For 13 films that contain nickel, the mean nearest-neighbour distance and density of states near the Fermi level were calculated with r2SCAN+rVV10 in the unnamed plane-wave code. The results are given in the following table.

```
crystal          crystal structure                     film  mean nearest-neighbour distance (Å)  DOS within 0.2 eV of the Fermi level (states/eV per atom)
GaNi7P2(100)                I4/mmm                    7.2 Å                               2.2311                                                      0.603
NiSi(100)                     Pmmn                    4.4 Å                               2.2899                                                      0.318
NiIrSi2(010)                     –  12 Å, Ir at the surface                               2.3073                                                      0.309
Ni2PtIrSi4(010)                  –  12 Å, Pt at the surface                               2.3159                                                      0.363
Ni3Si(311)              Cu3Au type                    7.3 Å                               2.3206                                                      0.888
Ni2PdIrSi4(010)                  –  12 Å, Pd at the surface                               2.3239                                                      0.351
NiGe(100)                     Pnma                   10.6 Å                               2.3371                                                      0.413
Ni2Cu7(10-10)                P-31m                    3.7 Å                               2.3884                                                      0.413
Al3NiPt(11-20)                P3m1                    6.2 Å                               2.4442                                                      0.359
NiSb2(010)                    Pnnm                    9.4 Å                               2.4903                                                      0.509
La2Ni2Sn(100)               P4/mbm                    3.7 Å                               2.5054                                                      0.908
HfNi3(0001)                   R-3m                   19.0 Å                               2.5147                                                      0.259
NiIrSn4(101)                P4/mmm                   10.9 Å                               2.6750                                                      0.283
```

The density of states near the Fermi level ranges from 0.259 states/eV per atom for HfNi3(0001) to 0.908 states/eV per atom for La2Ni2Sn(100). The mean nearest-neighbour distance and the density of states near the Fermi level of these crystals do not appear to be related in any clear way. Ni3Si(311) and NiGe(100) have almost equal mean nearest-neighbour distances, 2.3206 Å and 2.3371 Å. Their densities of states near the Fermi level, however, are clearly different: 0.888 states/eV per atom and 0.413 states/eV per atom.